Computed minimum direct gaps across crystals that contain sulfur

For 8 crystals that contain sulfur, the table gives minimum direct gaps. The values come from optB88-vdW calculations that I run in VASP 6.6.1. These values use structures that I first relax with PBEsol. The mean atomic mass is not a calculated result. It follows from the formula alone.

| crystal | structure | mean atomic mass (u) | minimum direct gap (eV) |
|---|---|---|---|
| MgPbSeS | R3m | 85.6 | 1.212 |
| SiSnSe2S2 | C2 | 61.5 | 1.669 |
| Al3GaS6 | R-3 | 34.3 | 1.372 |
| Sn2SeS3 | Imm2 | 68.8 | 0.601 |
| Cd5TeSe2S2 | I-4m2 | 91.2 | 0.413 |
| NaNbSO2 | P4/mmm | 36.0 | 0.955 |
| Hf3TiS8 | I-42m | 70.0 | 0.668 |
| Li4SiCS6 | C2 | 21.7 | 1.572 |

Of all the crystals here, SiSnSe2S2 comes out with the largest minimum direct gap (1.669 eV), while Cd5TeSe2S2 has the smallest (0.413 eV). I see a tendency for the mean atomic mass to be lower in crystals whose minimum direct gap is larger. MgPbSeS and Sn2SeS3 go against this: MgPbSeS has the larger minimum direct gap (1.212 eV against 0.601 eV), yet its mean atomic mass is higher, 85.6 u against 68.8 u. One more counterexample involves Al3GaS6 and SiSnSe2S2. For Al3GaS6 the minimum direct gap is 1.372 eV, and for SiSnSe2S2 it is 1.669 eV, so SiSnSe2S2 has the larger minimum direct gap, but the mean atomic mass of SiSnSe2S2 (61.5 u) is higher than that of Al3GaS6 (34.3 u).